Here we compare 10 crystals of two elements in terms of their maximum zone-centre phonon frequency without LO shift, mean nearest-neighbour distance and minimum optical phonon frequency. The values were computed with SevenNet-l3i5, using SevenNet 0.13.0.

```
crystal             max. phonon at Γ, no LO shift (cm⁻¹)  mean nearest-neighbour distance (Å)  min. optical phonon at Γ (cm⁻¹)
WO3 (ReO3 type)                                    587.3                                 1.93                          −107.07
Al3S2 (R32)                                        341.6                                 2.40                            48.55
CsO (Immm)                                         792.5                                 2.25                            58.36
BaSi (Cmcm)                                        255.0                                 2.96                            60.99
NaBi (P4/mmm)                                      122.0                                 3.43                            76.40
Zr3O2 (R-3c)                                       499.6                                 2.28                           104.66
CeB6 (Pm-3m)                                      1365.1                                 1.83                           151.39
ZrN (NiAs type)                                    735.8                                 2.34                           169.64
ScAl3 (Cu3Au type)                                 268.5                                 2.91                           184.81
TiAl (P4/mmm)                                      314.9                                 2.82                           260.49
```

As a rule, crystals with a larger mean nearest-neighbour distance tend to have a lower maximum zone-centre phonon frequency without LO shift, though the tendency is not strict. Compare CsO with WO3. Although CsO has the larger mean nearest-neighbour distance (2.25 Å versus 1.93 Å), its maximum zone-centre phonon frequency without LO shift of 792.5 cm⁻¹ is higher than that of WO3, which is 587.3 cm⁻¹. In this set, no crystal exceeds NaBi in mean nearest-neighbour distance (3.43 Å), and none falls below CeB6 (1.83 Å).

By convention, imaginary phonon frequencies are reported as negative numbers, as in the table here. Any such entry means that the structure is not stable in the given form.